**Overview of the calculated minimum optical phonon frequency and maximum zone-centre phonon frequency without LO shift of crystals of four elements**

The minimum optical phonon frequency and maximum zone-centre phonon frequency without LO shift reported here for 12 crystals of four elements are calculated values. They were obtained with UPET, using PET-OMAD-S.

\begin{tabular}{lrrr}
\hline
crystal & structure & min. optical phonon at Γ (cm⁻¹) & max. phonon at Γ, no LO shift (cm⁻¹) \\
\hline
Rb2PbPBr & Cmmm & 28.6 & 197 \\
Hg6TeSe3S2 & C2 & 15.1 & 253 \\
Ga5SbAs2P2 & I-4m2 & 51.3 & 341 \\
Ga3InSb3N & R3m & 47.3 & 427 \\
TaWMoP3 & P3m1 & 121.3 & 432 \\
TiAl8CuRh2 & Cmmm & -35.1 & 451 \\
YInSb2N4 & Pmm2 & -248.9 & 464 \\
Ti2Ta2CN & P3m1 & 53.5 & 658 \\
VWPC & R3m & 200.0 & 712 \\
AlGaIn4N6 & P3m1 & 49.1 & 730 \\
K2TiWO6 & R3m & 155.1 & 891 \\
Al2B3SbN4 & Cm & -26.7 & 1237 \\
\hline
\end{tabular}

Of the crystals listed, Al2B3SbN4 has the highest maximum zone-centre phonon frequency without LO shift (1237 cm⁻¹) and Rb2PbPBr the lowest maximum zone-centre phonon frequency without LO shift (197 cm⁻¹). For the crystals in the table, the maximum zone-centre phonon frequency without LO shift gives no clear indication of the minimum optical phonon frequency. The mean maximum zone-centre phonon frequency without LO shift amounts to 806 cm⁻¹ for the 3 crystals that contain aluminium and to 486 cm⁻¹ for all other crystals in the table.

By convention, imaginary phonon frequencies are reported as negative values in the table. Any such value indicates that the structure is unstable in the form considered.